## Calculated minimum direct gaps for crystals that contain silicon

I ran WC calculations in Quantum ESPRESSO 7.5 for 11 crystals that contain silicon, and the table collects the resulting minimum direct gaps. The atomic positions and cell shapes were taken from a prior r2SCAN relaxation. Unlike the other columns, the mean atomic mass does not depend on the calculations. It is given by the formula.

| crystal | structure | minimum direct gap (eV) | mean atomic mass (u) |
|---|---|---|---|
| Si3Ge5 | P3m1 | 0.27 | 55.9 |
| KLaSiS4 | P2_1/m | 2.64 | 47.8 |
| Na2HgSiO4 | C222_1 | 1.71 | 42.3 |
| ZrHfSi2O8 | Cm | 4.49 | 37.8 |
| Ca3SiS | Imma | 0.58 | 36.1 |
| SnSiO4 | P321 | 2.35 | 35.1 |
| Ge2SiN4 | P2_1/m | 2.90 | 32.8 |
| ZrSiGeO6 | P2 | 4.79 | 32.0 |
| SiGeO4 | P2_1 | 4.55 | 27.5 |
| Si3GeO8 | Pmmm | 3.99 | 23.7 |
| SiC | zinc blende | 4.46 | 20.0 |

At the top end of the minimum direct gap column sits ZrSiGeO6 with 4.79 eV. At the bottom end sits Si3Ge5 with 0.27 eV. If you compare minimum direct gaps and mean atomic masses, the crystals with the larger minimum direct gaps mostly have the lower mean atomic masses. KLaSiS4 goes against this. Its minimum direct gap is larger than that of Ca3SiS (2.64 eV against 0.58 eV), yet its mean atomic mass is higher (47.8 u against 36.1 u). The minimum direct gap is almost identical for ZrHfSi2O8 (4.49 eV) and SiC (4.46 eV), while the mean atomic mass is quite different: 37.8 u against 20.0 u.